Calculated values of the electron affinity and minimum direct gap are reported here for 8 sheets that contain selenium. All calculations were carried out in CP2K 2026.2 at the optB88-vdW level.

```
crystal                                form  electron affinity (eV)  minimum direct gap (eV)
ZrSnSe2S2                      single layer                    6.02                     0.37
HfSeS                              2 layers                    5.39                     0.83
Sb2Se3     turned 180°, Se over a deeper Se                    5.15                     0.45
HfSe2                          single layer                    5.13                     1.51
PtSe2                              3 layers                    4.90                     0.74
InSe                           single layer                    4.79                     1.49
GaSe                           single layer                    4.33                     1.83
PbSe                           single layer                    3.25                     2.07
```

Of all entries, ZrSnSe2S2 has the largest electron affinity, at 6.02 eV, while PbSe has the smallest, at 3.25 eV. Where the minimum direct gap is larger, the electron affinity is mostly smaller. One exception is given by HfSeS, whose minimum direct gap (0.83 eV) is larger than that of Sb2Se3 (0.45 eV) while its electron affinity (5.39 eV) is larger than that of Sb2Se3 (5.15 eV).